The density of states near the Fermi level, substitution energy and distance to the site's neighbours listed here for 9 arsenic-doped crystals that contain germanium are calculated values. We obtained them with HSE06 in the unnamed code.

```
crystal   crystal structure                      defect  DOS within 0.4 eV of the Fermi level (states/eV per atom)  substitution energy (eV)  mean distance to neighbours (Å)
V3Ge                  Pm-3n  As-doped, cell of 32 atoms                                                        0.8                     -0.83                            2.623
IrGe4                P3_121  As-doped, cell of 30 atoms                                                        0.2                     -0.23                            2.549
NiPdGe               P4/nmm  As-doped, cell of 24 atoms                                                        0.2                      0.50                            2.495
BaIrGe               P4/nmm  As-doped, cell of 48 atoms                                                        0.5                     -0.49                            2.439
Cu2GeS3                Imm2  As-doped, cell of 30 atoms                                                        0.1                      1.76                            2.345
CaAu2Ge2             I4/mmm  As-doped, cell of 25 atoms                                                        0.2                     -0.14                            2.681
Ti6SiGe2              P-62m  As-doped, cell of 54 atoms                                                        0.4                     -0.75                            2.576
Hf2Ge                I4/mcm  As-doped, cell of 24 atoms                                                        0.3                     -0.64                            2.797
Sc3GeN2            P6_3/mmc  As-doped, cell of 36 atoms                                                        0.2                      3.16                            2.500
```

The highest density of states near the Fermi level here is that of As-doped V3Ge, 0.8 states/eV per atom, and the lowest is that of As-doped Cu2GeS3, 0.1 states/eV per atom. The substitution energy and the density of states near the Fermi level mostly move in opposite directions: a higher substitution energy usually comes with a lower density of states near the Fermi level. Compare As-doped BaIrGe with As-doped Ti6SiGe2. Although As-doped BaIrGe has the higher substitution energy (-0.49 eV, against -0.75 eV), its density of states near the Fermi level of 0.5 states/eV per atom is higher than the 0.4 states/eV per atom of As-doped Ti6SiGe2. All defects are neutral, and their energies refer to atoms exchanged with the pure elements.